Calculated densities of crystals that contain molybdenum

We calculated the densities of 12 crystals that contain molybdenum with r2SCAN+D3(BJ), using VASP 6.6.1, and collected the results in the table. Unlike the other columns, the mean atomic mass comes from the chemical formula, not from the calculations.

| crystal | structure | mean atomic mass (u) | density (g/cm³) |
|---|---|---|---|
| Nb2Mo2Te3Se5 | Pm | 96.3 | 6.9 |
| WMoSe4 | Pm | 99.3 | 8.0 |
| W2Mo2TeSe3S4 | Pm | 87.7 | 7.4 |
| Mo2SeS3 | C2/m | 61.2 | 5.5 |
| ReMoTe2S2 | P-6m2 | 100.2 | 7.7 |
| TaMoSe4 | Cm | 98.8 | 7.8 |
| WMoTe4 | P2_1/m | 131.7 | 8.4 |
| WMo2Te2Se2S2 | P3m1 | 94.8 | 7.3 |
| Mo4Te3Se5 | P3m1 | 96.8 | 7.2 |
| WMo3Te7Se | Pm | 120.3 | 7.9 |
| Mo2TeSe2S | P2_1/m | 84.9 | 6.6 |
| NbMoSe4 | P-6m2 | 84.1 | 6.6 |

There is a clear tendency in the table. Crystals whose density is higher usually have a mean atomic mass that is higher. An exception is W2Mo2TeSe3S4: its density is higher than that of Nb2Mo2Te3Se5 (7.4 g/cm³ against 6.9 g/cm³), yet its mean atomic mass is lower (87.7 u against 96.3 u). Nb2Mo2Te3Se5 has heavier atoms, yet it is less dense than W2Mo2TeSe3S4. The reason is that its atoms take up more room, 23.2 Å³ against 19.8 Å³ per atom, and density is mean atomic mass over volume per atom.